For 9 crystals of two elements, the table reports the density and volume per atom. These are calculated values: ABINIT 10.8.3 was used with PW91 throughout. The mean atomic mass in the table is not a result of the calculations. It follows directly from the chemical formula.

| crystal | density (g/cm³) | mean atomic mass (u) | volume per atom (Å³) |
|---|---|---|---|
| CaSi2 (R-3m) | 2.37 | 32 | 22.4 |
| GaAs (Pmm2) | 6.04 | 72 | 19.9 |
| Li2S (antifluorite) | 1.66 | 15 | 15.3 |
| YSi (Cmcm) | 4.47 | 58 | 21.7 |
| InTe (CsCl type) | 6.88 | 121 | 29.3 |
| TiP (zinc blende) | 3.06 | 39 | 21.4 |
| SiC (wurtzite) | 3.18 | 20 | 10.5 |
| TiTe2 (CdI2 type) | 6.04 | 101 | 27.8 |
| TiAl3 (I4/mmm) | 3.35 | 32 | 16.0 |

Looking at the mean atomic mass and the volume per atom side by side, the two tend to rise together. Compare GaAs with CaSi2. Although GaAs has the higher mean atomic mass (72 u, against 32 u for CaSi2), its volume per atom of 19.9 Å³ is smaller than the 22.4 Å³ of CaSi2. The volume per atom ranges from 10.5 Å³ for SiC to 29.3 Å³ for InTe.